Here we turn to 10 crystals of space group P4/mmm that contain copper. Their shear modulus and density, as listed in the table, come from calculations with PBE performed in VASP 6.6.1.

| crystal | shear modulus (GPa) | density (g/cm³) |
|---|---|---|
| CuIr | 72.3 | 15.809 |
| CuRu3 | 121.6 | 11.361 |
| Zr2CuOs | 58.3 | 10.263 |
| Al2CuIr | 72.0 | 9.495 |
| Zr4CuHg | 37.5 | 8.306 |
| TiAlCu2 | 49.1 | 5.956 |
| Al5Ni3Cu2 | 67.2 | 5.784 |
| YScCu2 | 35.4 | 5.623 |
| CaCuO2 | 62.1 | 4.654 |
| KCuO | 23.7 | 3.311 |

A higher density generally goes along with a higher shear modulus in this table. A comparison of Zr4CuHg with CaCuO2 runs the other way. With 8.306 g/cm³ against 4.654 g/cm³, the density of Zr4CuHg is higher, while its shear modulus, 37.5 GPa against 62.1 GPa, is lower. Within this set, CuIr shows the highest density and KCuO the lowest.